# Crystals that contain lithium, calculated minimum direct gaps

The following table gives minimum direct gaps for 8 crystals that contain lithium. These are calculated values, obtained with ABINIT at the LDA level. The crystal structures were relaxed beforehand with PBE. Mean atomic masses are taken from the formulae rather than from the calculations.

```
crystal	structure	minimum direct gap (eV)	mean atomic mass (u)
NaLiV2O4	P-3m1	1.17	24
Li4ZrS3O	Cmc2_1	2.54	26
Li2CoRhO4	C2/m	0.83	30
Li2MoSnO6	R3	2.31	32
NaLiNb2O4	P-3m1	1.58	35
Li2TaSbO6	R-3	3.18	41
LiBeSb	P6_3/mmc	1.46	46
LiBeBi	P6_3/mmc	1.33	75
```

Li2TaSbO6 shows the largest minimum direct gap in the table, at 3.18 eV, whilst Li2CoRhO4 shows the smallest, at 0.83 eV. Comparing minimum direct gap with mean atomic mass across the table shows no obvious pattern.

It should be borne in mind that some of these crystals exist only on paper, and the calculations do not establish whether all of them can be made.